The table lists the band gap, mean nearest-neighbour distance and minimum optical phonon frequency of 8 crystals that contain indium. All values were calculated with PBE in Quantum ESPRESSO 7.5.

```
crystal	structure	band gap (eV)	mean nearest-neighbour distance (Å)	min. optical phonon at Γ (cm⁻¹)
LiInO2	I4_1/amd	1.830	2.189	119
Y2GaInN4	P-42m	0.470	2.111	122
MgInAg2	Heusler	0.000	2.930	80
AlIn2Sb2As	Imm2	0.000	2.703	38
In4AsN3	P-43m	0.000	2.279	82
MgInNi2	Heusler	0.000	2.678	126
YInN2	P4/mmm	0.000	2.411	110
La3In	Cu3Au type	0.000	3.593	42
```

Mean nearest-neighbour distance and minimum optical phonon frequency tend to move in opposite directions. Where the mean nearest-neighbour distance is larger, the minimum optical phonon frequency is usually lower. Compare MgInNi2 with LiInO2. The mean nearest-neighbour distance is 2.678 Å for MgInNi2 and 2.189 Å for LiInO2. The minimum optical phonon frequency, however, is 126 cm⁻¹ for MgInNi2 and 119 cm⁻¹ for LiInO2, so that of MgInNi2 is higher. In mean nearest-neighbour distance, AlIn2Sb2As and MgInNi2 are almost the same, with 2.703 Å and 2.678 Å. In minimum optical phonon frequency, they differ markedly, with 38 cm⁻¹ and 126 cm⁻¹. The minimum optical phonon frequency of MgInNi2 is the highest in this set, at 126 cm⁻¹. At the other end, AlIn2Sb2As has a minimum optical phonon frequency of 38 cm⁻¹.

With PBE, calculated band gaps tend to come out smaller than measured band gaps.